The table below lists the change in volume per atom, maximum atomic spin moment, distance to the site's neighbours and maximum gap near the Fermi level of 14 zinc-doped crystals that contain oxygen, all calculated with PBEsol in the unnamed code.

| crystal | crystal structure | defect | change in volume (%) | max. spin moment of an atom (μB) | mean distance to neighbours (Å) | max. gap near the Fermi level (eV) |
|---|---|---|---|---|---|---|
| HfSiO4 | I4_1/amd | Zn-doped, cell of 48 atoms | 1.48 | 0.295 | 1.8266 | 5.07 |
| Sr2TaAlO6 | Fm-3m | Zn-doped, cell of 40 atoms | 1.34 | 0.171 | 1.9873 | 3.49 |
| YAlO3 | Pnma | Zn-doped, cell of 40 atoms | 1.57 | 0.139 | 2.0151 | 5.43 |
| BaAl2O4 | P6_322 | Zn-doped, cell of 42 atoms | 0.79 | 0.138 | 1.8993 | 3.73 |
| AlGa3O6 | R3 | Zn-doped, cell of 40 atoms | 0.38 | 0.120 | 2.0586 | 3.10 |
| In2CdO4 | spinel | Zn-doped, cell of 56 atoms | -0.91 | 0.109 | 2.1018 | 0.75 |
| Sc2GaInO6 | R3 | Zn-doped, cell of 40 atoms | 0.59 | 0.109 | 2.0888 | 3.03 |
| LuAlGa2O6 | R3 | Zn-doped, cell of 40 atoms | 1.58 | 0.105 | 2.0552 | 3.01 |
| YAlGaInO6 | R3 | Zn-doped, cell of 40 atoms | -0.92 | 0.105 | 2.1534 | 2.91 |
| TaInO4 | P2/c | Zn-doped, cell of 24 atoms | -1.53 | 0.102 | 2.1143 | 3.65 |
| Li7TaO6 | R3 | Zn-doped, cell of 28 atoms | 3.82 | 0.099 | 2.1003 | 3.20 |
| ScGaCu2O4 | P-3m1 | Zn-doped, cell of 32 atoms | 0.75 | 0.098 | 2.1138 | 1.48 |
| In2Si2O7 | Fd-3m | Zn-doped, cell of 44 atoms | -0.80 | 0.084 | 1.9181 | 2.03 |
| NbAlO4 | Pbcn | Zn-doped, cell of 48 atoms | 1.18 | 0.073 | 2.0307 | 2.77 |

The maximum atomic spin moment and the maximum gap near the Fermi level mostly rise together here, with a few crystals out of step. An exception to watch for is Zn-doped In2CdO4. Its maximum atomic spin moment of 0.109 μB is above the 0.099 μB of Zn-doped Li7TaO6, and still its maximum gap near the Fermi level (0.75 eV) is smaller than that of Zn-doped Li7TaO6 (3.20 eV). Of all the entries, Zn-doped YAlO3 has the largest maximum gap near the Fermi level, at 5.43 eV, and Zn-doped In2CdO4 has the smallest, at 0.75 eV.